Results for point defects in crystals that contain aluminium: maximum gap near the Fermi level and maximum atomic spin moment

Using the unnamed code at the r2SCAN+D3(BJ) level, we calculated the maximum gap near the Fermi level and maximum atomic spin moment of 9 point defects in crystals that contain aluminium. The results are tabulated below.

```
crystal      crystal structure                                            defect  max. gap near the Fermi level (eV)  max. spin moment of an atom (μB)
Al3Ga5Se4S4               P3m1  Ga-on-S antisite (site 2 of 4), cell of 48 atoms                                 0.2                             0.145
Al2PBrCl2                 P2/m                        Zr-doped, cell of 24 atoms                                 1.1                             0.433
AlP                zinc blende                         V-doped, cell of 54 atoms                                 1.1                             1.790
ScAlGa4N6                   Cm                         C-doped, cell of 36 atoms                                 1.4                             0.453
ScAlIn2O6                P-6m2                         N-doped, cell of 30 atoms                                 2.3                             0.646
Al4SnO8                   C2/m        Al vacancy (4-fold site), cell of 38 atoms                                 3.3                             0.579
Sc2AlGaO6                   R3        Sc vacancy (site 2 of 2), cell of 39 atoms                                 4.2                             0.593
AlGaO3                     R32                      Al vacancy, cell of 39 atoms                                 4.3                             0.530
YAlO3                      R32                        Zn-doped, cell of 40 atoms                                 4.7                             0.103
```

Of the crystals listed, V-doped AlP has the largest maximum atomic spin moment (1.790 μB) and Zn-doped YAlO3 the smallest (0.103 μB). Within this set, knowing the maximum gap near the Fermi level of a crystal says little about its maximum atomic spin moment.